Calculated maximum shift of a host atom, density of states near the Fermi level and outward shift of the neighbours for hafnium vacancies

For 16 hafnium vacancies, the table gives maximum shift of a host atom, density of states near the Fermi level and outward shift of the neighbours. Everything in it was computed with PBEsol in VASP 6.6.1.

| crystal | crystal structure | defect | max. shift of a host atom (Å) | DOS within 0.4 eV of the Fermi level (states/eV per atom) | mean outward shift of neighbours (Å) |
|---|---|---|---|---|---|
| Hf | fcc | Hf vacancy, cell of 26 atoms | 0.05 | 1.33 | 0.05 |
| HfZn2 | cubic Laves | Hf vacancy, cell of 23 atoms | 0.19 | 0.73 | -0.02 |
| HfCo2Si2 | I4/mmm | Hf vacancy, cell of 24 atoms | 0.08 | 0.53 | 0.00 |
| SrHfSb2 | R-3m | Hf vacancy, cell of 27 atoms | 0.12 | 0.43 | -0.07 |
| Zr2Hf2N3 | R3m | Hf vacancy (3-fold site), cell of 27 atoms | 0.10 | 0.42 | 0.06 |
| Hf2Ti6CN7 | I4/mmm | Hf vacancy, cell of 31 atoms | 0.13 | 0.34 | 0.00 |
| ZrHf4N5 | R3m | Hf vacancy (site 2 of 4), cell of 29 atoms | 0.27 | 0.31 | 0.25 |
| HfTiN2 | P-6m2 | Hf vacancy, cell of 35 atoms | 0.08 | 0.29 | 0.07 |
| Zr2Hf2TiN5 | C2/m | Hf vacancy, cell of 29 atoms | 0.14 | 0.27 | 0.10 |
| HfTa2NbC4 | I4/mmm | Hf vacancy, cell of 31 atoms | 0.09 | 0.27 | 0.00 |
| HfTi2CN2 | P3m1 | Hf vacancy, cell of 23 atoms | 0.10 | 0.26 | 0.07 |
| Hf5CN4 | Immm | Hf vacancy (site 2 of 3), cell of 29 atoms | 0.10 | 0.23 | 0.08 |
| HfTiCN | R3m | Hf vacancy, cell of 27 atoms | 0.10 | 0.20 | 0.08 |
| ZrHf3C2N2 | P4mm | Hf vacancy (site 3 of 3), cell of 31 atoms | 0.11 | 0.18 | 0.11 |
| ZrHf7C4N4 | Fmm2 | Hf vacancy (site 4 of 5), cell of 31 atoms | 0.12 | 0.16 | 0.11 |
| Hf2CN | R-3m | Hf vacancy, cell of 27 atoms | 0.13 | 0.16 | 0.11 |

The density of states near the Fermi level and the outward shift of the neighbours tend to move in opposite directions here. Where the density of states near the Fermi level is higher, the outward shift of the neighbours is usually smaller. A case that breaks the pattern is the Hf vacancy in ZrHf4N5. Its density of states near the Fermi level is higher than that of the Hf vacancy in HfTiCN (0.31 states/eV per atom vs. 0.20 states/eV per atom), and still its outward shift of the neighbours is larger, 0.25 Å against 0.08 Å for the Hf vacancy in HfTiCN.

The mean outward shift of the neighbours is 0.09 Å among the 11 crystals that contain nitrogen and -0.01 Å among the remaining ones. The Hf vacancy in ZrHf4N5 has the largest outward shift of the neighbours in the table (0.25 Å), and the Hf vacancy in SrHfSb2 has the smallest outward shift of the neighbours (-0.07 Å).